### Debye temperature, mean nearest-neighbour distance and elastic constant C11 for crystals that contain nitrogen

This table holds calculated Debye temperature, mean nearest-neighbour distance and elastic constant C11 for 15 crystals that contain nitrogen. The method is HSE06, and the program is the unnamed code. Mean atomic masses are fixed by the formulas and need no calculation.

```
crystal     structure  elastic Debye temperature (K)  mean nearest-neighbour distance (Å)  mean atomic mass (u)  C11 (GPa)
Cr2N            P-31m                            744                                1.889                    39        541
WMoN2            P3m1                            412                                1.968                    77        393
V6CN2           P-31m                            756                                1.972                    38        501
Al4GaN5          R-3m                           1082                                2.028                    25        630
ZrZnN2           P3m1                            553                                2.040                    46        373
MgHfN2           P3m1                            454                                2.074                    58        362
TaCrN          P4/nmm                            604                                2.104                    82        678
ScN       zinc blende                            530                                2.106                    29        186
WMo3N4          P-3m1                            729                                2.142                    66        699
Nb6CN2          P-31m                            565                                2.155                    66        456
Ta6CN2          P-31m                            432                                2.156                   125        485
TaNb2N3           R32                            738                                2.213                    68        673
HfNb3CN3        Pm-3m                            629                                2.217                    64        627
ZrHf3N4        P4/mmm                            533                                2.251                    85        478
Y3ZnN           Pm-3m                            417                                2.584                    69        174
```

Elastic constant C11 ranges from 174 GPa for Y3ZnN to 699 GPa for WMo3N4. The elastic constant C11 is mostly higher where the Debye temperature is higher. V6CN2 and TaCrN break the pattern. The Debye temperature of V6CN2 is higher (756 K against 604 K), but its elastic constant C11 is lower (501 GPa against 678 GPa). Another exception: ZrZnN2 has a higher Debye temperature than Ta6CN2 (553 K against 432 K) and still a lower elastic constant C11 (373 GPa against 485 GPa). The Debye temperature of WMoN2 (412 K) is close to that of Y3ZnN (417 K). Their elastic constants C11, 393 GPa and 174 GPa, are not. In the series V6CN2 501 GPa, Nb6CN2 456 GPa, Ta6CN2 485 GPa, one element moves down its group, but the elastic constant C11 neither rises nor falls all the way. Averaged over the 3 crystals that contain tantalum, the elastic constant C11 is 612 GPa. Over the remaining crystals it is 452 GPa.